We ran PBEsol calculations in VASP on 11 crystals that contain iridium and collected their density and mean nearest-neighbour distance in the table below.

| crystal | density (g/cm³) | mean nearest-neighbour distance (Å) |
|---|---|---|
| Lu2NiIr (Heusler) | 14.00 | 2.8495 |
| NiPtIr2 (P3m1) | 19.51 | 2.5944 |
| LaIr3Si2 (P6/mmm) | 12.89 | 2.5759 |
| YCo2Ir3 (Cmmm) | 14.28 | 2.5307 |
| NiPd2IrGe2 (P-6m2) | 12.15 | 2.4870 |
| Co3Ir (P3m1) | 13.20 | 2.4702 |
| PtIrGe2 (Pmn2_1) | 14.07 | 2.4694 |
| NiPdIr2SiGe3 (Pm) | 11.24 | 2.4115 |
| Ni2Ir2SiGe (P4mm) | 13.21 | 2.3481 |
| Ni3PdIr2Si3 (Amm2) | 11.38 | 2.3050 |
| BaIrPbO4 (I4mm) | 9.85 | 2.1553 |

On the whole, the mean nearest-neighbour distance goes up as the density goes up. Expect some exceptions. An exception to watch for is PtIrGe2. Its density of 14.07 g/cm³ is above the 12.89 g/cm³ of LaIr3Si2, and still its mean nearest-neighbour distance (2.4694 Å) is smaller than that of LaIr3Si2 (2.5759 Å). No crystal in the table has a mean nearest-neighbour distance above that of Lu2NiIr (2.8495 Å) or below that of BaIrPbO4 (2.1553 Å).